# Minimum direct gap and effective electron mass for a set of crystals of space group R3m

Calculations with r2SCAN+rVV10 in VASP gave the minimum direct gap and effective electron mass of 9 crystals of space group R3m, which are listed here. The crystal structures had been relaxed beforehand with PBEsol. The mean atomic mass is not a calculated result but follows from the formula.

| crystal | mean atomic mass (u) | minimum direct gap (eV) | electron mass (mₑ) |
|---|---|---|---|
| TiSiC2 | 25.0 | 1.6 | 0.729 |
| AlIn4P5 | 64.1 | 1.4 | 0.107 |
| HfSi2N4 | 41.5 | 2.7 | 0.309 |
| Cd4HgTe5 | 128.8 | 0.6 | 0.059 |
| Mg4HgTe5 | 93.6 | 1.1 | 0.128 |
| MgGeN2 | 31.2 | 0.6 | 0.154 |
| TiSi2N4 | 22.9 | 2.0 | 0.847 |
| SiC | 20.0 | 3.4 | 0.469 |
| Y2ScGaN4 | 43.6 | 1.8 | 0.326 |

Crystals with a larger minimum direct gap tend to have a larger effective electron mass. The tendency does not hold for HfSi2N4 and TiSiC2. The minimum direct gap of HfSi2N4 is larger, 2.7 eV against 1.6 eV, but its effective electron mass, 0.309 mₑ, is smaller than that of TiSiC2, 0.729 mₑ. Averaged over the 4 crystals that contain silicon, the minimum direct gap is 2.4 eV, against 1.1 eV for the rest.